**Worked example: the band gaps of crystals of space group P1**

The following table gives calculated values for the band gaps of 14 crystals of space group P1. The calculations were carried out in GPAW with LDA. Before these calculations were made, the structures were relaxed with PBE. The column of mean atomic masses requires no calculation of this kind, since it is determined by the formula alone.

| crystal | mean atomic mass (u) | band gap (eV) |
|---|---|---|
| TlAgTeS | 118.0 | 0.000 |
| AlGa3Sb2As2 | 78.7 | 0.000 |
| Nb8As5P3 | 75.7 | 0.000 |
| Ga4Ag4TeSeS6 | 69.3 | 0.474 |
| AlGaIn2As2P2 | 67.3 | 0.366 |
| Ga2TeS2 | 66.2 | 0.883 |
| Si10GeSn8C | 65.8 | 0.000 |
| Co2Ni2SiGe3 | 60.2 | 0.000 |
| SiGeTeS3 | 54.1 | 1.322 |
| AlGa2In3N6 | 49.6 | 0.807 |
| HfSi2SnO8 | 40.1 | 3.156 |
| HfTiSi2O8 | 34.2 | 4.123 |
| Si2GeSnO8 | 31.3 | 2.942 |
| GaInP6O18 | 25.3 | 4.431 |

It is useful to divide the table into two groups. For the 4 crystals that contain oxygen, the mean band gap is 3.663 eV. For the other crystals it is 0.385 eV. Broadly speaking, the band gap decreases as the mean atomic mass increases in this set, so that a higher mean atomic mass generally means a smaller band gap. The tendency does not hold for every pair. Compare Ga4Ag4TeSeS6 and Co2Ni2SiGe3: Ga4Ag4TeSeS6 has the higher mean atomic mass (69.3 u against 60.2 u), while its band gap is larger (0.474 eV against 0.000 eV). Another exception is found when AlGaIn2As2P2 is compared with Si10GeSn8C. The mean atomic mass of AlGaIn2As2P2 is higher, at 67.3 u compared with 65.8 u for Si10GeSn8C, but its band gap of 0.366 eV is larger than the value of 0.000 eV for Si10GeSn8C.

Calculations of this kind do not tell us whether all of these crystals can actually be made. Some of them exist only on paper.